**Mean nearest-neighbour distance, shear modulus and transverse speed of sound of crystals of space group F-43m**

The table below lists the mean nearest-neighbour distance, shear modulus and transverse speed of sound of 7 crystals of space group F-43m, all calculated with r2SCAN in the unnamed plane-wave code.

```
crystal     mean nearest-neighbour distance (Å)  shear modulus (GPa)  transverse speed of sound (km/s)
BaTaAlPbO6                                 2.13                  103                              3.45
BaSrZrTiO6                                 2.16                  105                              4.29
Si7Ge8Sn                                   2.41                   59                              3.74
HfMnIrGe                                   2.67                   91                              2.54
TiAlRuW                                    2.69                   60                              2.44
TaRuWMo                                    2.73                  125                              2.89
NaLuRhSb                                   2.91                   46                              2.23
```

Looking at the mean nearest-neighbour distance, the values span from 2.13 Å for BaTaAlPbO6 to 2.91 Å for NaLuRhSb. On the whole, the transverse speed of sound runs against the mean nearest-neighbour distance: where the mean nearest-neighbour distance is larger, the transverse speed of sound tends to be lower. The tendency does not hold for BaSrZrTiO6 and BaTaAlPbO6. Although the mean nearest-neighbour distance of BaSrZrTiO6 is larger (2.16 Å against 2.13 Å), its transverse speed of sound is higher than that of BaTaAlPbO6 (4.29 km/s against 3.45 km/s). A similar mean nearest-neighbour distance does not guarantee a similar transverse speed of sound, as BaTaAlPbO6 and BaSrZrTiO6 show. Their mean nearest-neighbour distance values are 2.13 Å and 2.16 Å, but their transverse speed of sound values are 3.45 km/s and 4.29 km/s.